# Calculated defect formation energy and maximum gap near the Fermi level of point defects in crystals that contain aluminium

We calculate the defect formation energy and maximum gap near the Fermi level of 14 point defects in crystals that contain aluminium with PBEsol in VASP 6.6.1, and the following table reports the results.

| crystal | crystal structure | defect | defect formation energy (eV) | max. gap near the Fermi level (eV) |
|---|---|---|---|---|
| Al5As3P2 | Imm2 | P-on-As antisite (site 1 of 2), cell of 30 atoms | -0.3 | 1.281 |
| Al2AsP | R3m | Al-on-P antisite, +1% biaxial strain in the (0001) plane, cell of 64 atoms | 4.0 | 0.368 |
| AlGa2In2P5 | Cm | Ga-on-P antisite (next to 2 Al, 1 Ga and 1 In), cell of 30 atoms | 2.9 | 0.911 |
| Al2B3N5 | R3m | B vacancy (site 3 of 3), cell of 39 atoms | 7.0 | 1.671 |
| AlGa4As4P | Cm | Al-on-Ga antisite (site 2 of 4), cell of 30 atoms | -0.2 | 1.048 |
| Al4SnO8 | C2/m | O vacancy (next to 1 Al), cell of 25 atoms | 4.9 | 2.200 |
| Al3Ga2InP6 | Cm | In-on-Ga antisite (site 2 of 2), cell of 36 atoms | 0.5 | 1.359 |
| Sc2AlIn2N5 | R3m | Al-on-Sc antisite (site 2 of 2), cell of 40 atoms | 1.9 | 1.478 |
| Cs2NaAlCl6 | Fm-3m | H interstitial, cell of 31 atoms | 2.3 | 1.842 |
| Al2Ru | Fddd | Li interstitial, cell of 25 atoms | 4.5 | 0.283 |
| Ga3AlAs4 | Pmm2 | Al-on-Ga antisite (site 2 of 2), cell of 32 atoms | -0.2 | 0.757 |
| GaAl3As4 | R3m | Ga-on-Al antisite (site 1 of 3), −2% biaxial strain in the (0001) plane, cell of 32 atoms | 0.2 | 1.097 |
| ScAlGa2O6 | Cm | Li interstitial, cell of 31 atoms | 0.4 | 3.302 |
| AlGaO3 | C2/m | Al-on-Ga antisite, cell of 30 atoms | -2.9 | 3.393 |

Across the table, the maximum gap near the Fermi level and the defect formation energy vary without a recognizable pattern. The B vacancy in Al2B3N5 shows the highest defect formation energy in the table (7.0 eV), while the Al-on-Ga antisite in AlGaO3 shows the lowest (-2.9 eV). All defects here carry no charge. Their energies assume that atoms are exchanged with the pure elements.